**Surface energy and mean nearest-neighbour distance of films with (001) faces**

The table below gathers 8 films with (001) faces and gives their surface energy and mean nearest-neighbour distance, all calculated with PET-OMat-S in UPET.

| crystal | crystal structure | film | surface energy (J/m²) | mean nearest-neighbour distance (Å) |
|---|---|---|---|---|
| ZrAs2(001) | Pnma | 18.0 Å | 1.176 | 2.699 |
| ZnSb(001) | Pbca | 4.0 Å | 0.289 | 2.592 |
| Al2Cu2Pt(001) | C2/m | 4.5 Å | 1.545 | 2.495 |
| CoCu2(001) | I4/mmm | 5.5 Å | 1.601 | 2.488 |
| PtSi(001) | Pnma | 6.0 Å | 1.237 | 2.445 |
| Co2Cu(001) | P2/m | 12.1 Å | 1.672 | 2.431 |
| Fe3Co2(001) | I4/mmm | 7.0 Å | 2.690 | 2.424 |
| Mn2Fe3(001) | Immm | 6.3 Å | 2.717 | 2.413 |

The surface energy and the mean nearest-neighbour distance tend to pull in opposite directions: where the surface energy is higher, the mean nearest-neighbour distance is usually smaller. Not every crystal follows suit. Although ZrAs2(001) exceeds ZnSb(001) in surface energy, with 1.176 J/m² against 0.289 J/m², its mean nearest-neighbour distance of 2.699 Å is larger than that of ZnSb(001), which is 2.592 Å. ZnSb(001) has the lowest surface energy in the table (0.289 J/m²), and Mn2Fe3(001) the highest (2.717 J/m²).